## Volume per atom, minimum optical phonon frequency and elastic constant C13 of crystals that contain oxygen

Here we compare 12 crystals that contain oxygen. For each one the table gives the volume per atom, minimum optical phonon frequency and elastic constant C13. The values come from MACE-MPA-0 calculations in MACE.

| crystal | structure | volume per atom (Å³) | min. optical phonon at Γ (cm⁻¹) | C13 (GPa) |
|---|---|---|---|---|
| La3BiCl4O4 | I4mm | 19.769 | 76 | 45.5 |
| La3ScO6 | R3 | 17.826 | 93 | 48.9 |
| AgPbBO4 | I-4 | 14.589 | 54 | 65.7 |
| Sr3VMoO7 | I4mm | 13.730 | 65 | 93.8 |
| KLaNb2O6 | P4/mmm | 13.487 | -52 | 106.7 |
| Ce2CuO4 | I4/mmm | 13.428 | 67 | 72.8 |
| Ce2CoO4 | I4/mmm | 13.271 | 51 | 111.0 |
| SrTi3O6 | P4/mmm | 11.924 | -186 | 105.5 |
| ScAl2BiO6 | P-3m1 | 11.777 | 84 | 134.4 |
| Mn2FeSnO6 | R3 | 11.428 | 138 | 106.2 |
| Li2TaOsO6 | R3 | 10.670 | 145 | 90.3 |
| Ga2CO | R-3m | 10.597 | -228 | 109.5 |

At the top of the volume per atom scale stands La3BiCl4O4, with 19.769 Å³. At the bottom stands Ga2CO, with 10.597 Å³. The volume per atom and the elastic constant C13 tend to move in opposite directions. A larger volume per atom usually goes with a lower elastic constant C13. An exception is KLaNb2O6 against Li2TaOsO6: KLaNb2O6 has the larger volume per atom of the two (13.487 Å³ against 10.670 Å³), yet its elastic constant C13 of 106.7 GPa is higher than that of Li2TaOsO6 (90.3 GPa). The 3 crystals that contain lanthanum have a mean volume per atom of 17.027 Å³. The others have a mean of 12.379 Å³. Ce2CuO4 and Ce2CoO4 match closely in volume per atom, at 13.428 Å³ and 13.271 Å³. In elastic constant C13 they differ clearly, with 72.8 GPa and 111.0 GPa.

Look for negative values in the phonon frequencies. Each one stands for an imaginary frequency, and any imaginary frequency tells us the structure is unstable in this form.